## Mean nearest-neighbour distance and work function of films that contain gold

The following table contains calculated values of the mean nearest-neighbour distance and work function for 11 films that contain gold. The calculations were carried out in the unnamed code with r2SCAN.

```
crystal          crystal structure                     film  mean nearest-neighbour distance (Å)  work function (eV)
Co2CuAuSi4(010)                  –  11 Å, Au at the surface                                2.297                 4.2
Cu5Au2(110)                      –   9 Å, Au at the surface                                2.517                 4.8
CuAu(11-20)                WC type                    8.6 Å                                2.552                 4.8
Cu3Au2Sn10(110)                  –   8 Å, Au at the surface                                2.573                 4.2
InCuAuSn(10-10)                  –   7 Å, In at the surface                                2.634                 3.9
InAuPdSn(11-20)                  –   8 Å, In at the surface                                2.711                 4.2
AuPdSn2(11-20)                   –   8 Å, Sn at the surface                                2.715                 4.5
ScAuSn(110)           half-Heusler                    6.9 Å                                2.767                 4.4
SrZnAu5(100)                     –  11 Å, Au at the surface                                2.798                 4.5
AuSn4(010)                    Ccce                   11.8 Å                                2.846                 4.1
AuSn2Sb2(010)                    –  12 Å, Sb at the surface                                2.905                 4.5
```

Within this table, the work function gives no clear indication of the mean nearest-neighbour distance.